**Crystals that contain manganese: maximum atomic spin moment, density and volume per atom**

The maximum atomic spin moment, density and volume per atom listed here for 10 crystals that contain manganese are calculated values (PBE, GPAW). PBE usually gives volumes slightly larger than measured, and so densities slightly too low.

```
crystal               max. spin moment of an atom (μB)  density (g/cm³)  volume per atom (Å³)
VMnAlC (P-6m2)                                    1.35            5.218                11.525
MnCoAs2 (Pmn2_1)                                  1.51            7.910                13.841
KMnS2 (C2/c)                                      1.68            2.645                24.822
MnCoSn4 (I422)                                    2.52            8.425                19.339
MnFeNi2 (P4/mmm)                                  3.26            7.986                11.861
MnTe2 (Pa-3)                                      3.29            6.996                24.537
Mn3FeRu2As3 (Amm2)                                3.34            8.370                14.274
Mn2ZnPd (P4/mmm)                                  3.56            7.970                14.672
VMn2PO7 (Cm)                                      4.24            3.774                12.152
MnClF (half-Heusler)                              4.42            3.664                16.524
```

No pattern connecting density and volume per atom emerges from this table. Density equals the mean atomic mass divided by the volume per atom. With mass in u and volume in Å³, multiply by 1.6605 to get g/cm³. No crystal in the table exceeds KMnS2 in volume per atom (24.822 Å³), and none falls below VMnAlC (11.525 Å³).